## Basal-plane phonon-limited resistivity at 300 K, shear modulus, c-axis product of resistivity and mean free path and basal-plane Drude plasma energy for a set of crystals that contain ruthenium

We calculate the basal-plane phonon-limited resistivity at 300 K, shear modulus, c-axis product of resistivity and mean free path and basal-plane Drude plasma energy of 6 crystals that contain ruthenium. We use r2SCAN and run the calculations in the unnamed plane-wave code. The table below shows the results.

| crystal | structure | basal-plane phonon-limited resistivity at 300 K (μΩ cm) | shear modulus (GPa) | c-axis product of resistivity and mean free path (×10⁻¹⁶ Ω m²) | basal-plane Drude plasma energy (eV) |
|---|---|---|---|---|---|
| Ti2RuMo | P4/mmm | 11.05 | 79.40 | 8.59 | 6.8 |
| RhRu3 | P-6m2 | 7.94 | 177.41 | 7.65 | 8.1 |
| Al2CuRu | P4/mmm | 7.92 | 97.52 | 12.80 | 6.1 |
| AlRu | CsCl type | 6.91 | 118.65 | 5.62 | 8.0 |
| IrRu | P4/mmm | 6.51 | 241.82 | 4.05 | 10.2 |
| Ru2SiGe | P4/mmm | 4.63 | 100.54 | 19.44 | 6.2 |

The shear modulus ranges from 79.40 GPa for Ti2RuMo to 241.82 GPa for IrRu. The shear modulus and the basal-plane Drude plasma energy tend to rise together. A higher shear modulus usually goes with a higher basal-plane Drude plasma energy. An exception is Al2CuRu against Ti2RuMo. Its shear modulus is higher (97.52 GPa against 79.40 GPa), yet its basal-plane Drude plasma energy is lower (6.1 eV against 6.8 eV).